Mean nearest-neighbour distance and surface energy for a set of films with (010) faces

The table lists the mean nearest-neighbour distance and surface energy of 13 films with (010) faces. All values were calculated with MACE-MPA-0+D3(BJ) in MACE.

```
crystal          crystal structure    film  mean nearest-neighbour distance (Å)  surface energy (J/m²)
BiSI(010)                     Pnma   4.2 Å                               2.7800                  0.310
Cd4Te2SeS(010)                  Cm  11.0 Å                               2.6249                  0.345
RbKCu2O4(010)                 Amm2  11.7 Å                               2.0526                  0.406
Al3GaSbAs3(010)                 Cm   8.1 Å                               2.4619                  0.799
GaIn2P3(010)                  Imm2   6.1 Å                               2.4505                  0.860
Al5GaAs4P2(010)                 Cm   6.0 Å                               2.3584                  0.994
TaAlO4(010)                   Pbcn   5.7 Å                               1.8113                  1.038
HfTiO4(010)               P2_12_12   5.1 Å                               1.8799                  1.265
SnSiO4(010)                   Cmmm   6.4 Å                               1.8659                  1.308
YTaO4(010)                    C2/c   5.5 Å                               1.9308                  1.458
YSc2N3(010)                   Immm   6.9 Å                               2.2567                  1.679
Ge2SiN4(010)                P2_1/m   4.6 Å                               1.7365                  2.280
HfO2(010)                   P2_1/c   7.8 Å                               2.0186                  2.834
```

The surface energy tends to fall as the mean nearest-neighbour distance rises. Some crystals do not follow this. YSc2N3(010) and TaAlO4(010) do not fit the tendency. The mean nearest-neighbour distance is 2.2567 Å for YSc2N3(010) and 1.8113 Å for TaAlO4(010). The surface energy is 1.679 J/m² for YSc2N3(010) and 1.038 J/m² for TaAlO4(010), so the surface energy of YSc2N3(010) is higher. RbKCu2O4(010) and HfO2(010) match closely in mean nearest-neighbour distance (2.0526 Å, 2.0186 Å). Their surface energy values of 0.406 J/m² and 2.834 J/m² do not. HfO2(010) has the highest surface energy in the table, at 2.834 J/m². BiSI(010) has the lowest, at 0.310 J/m².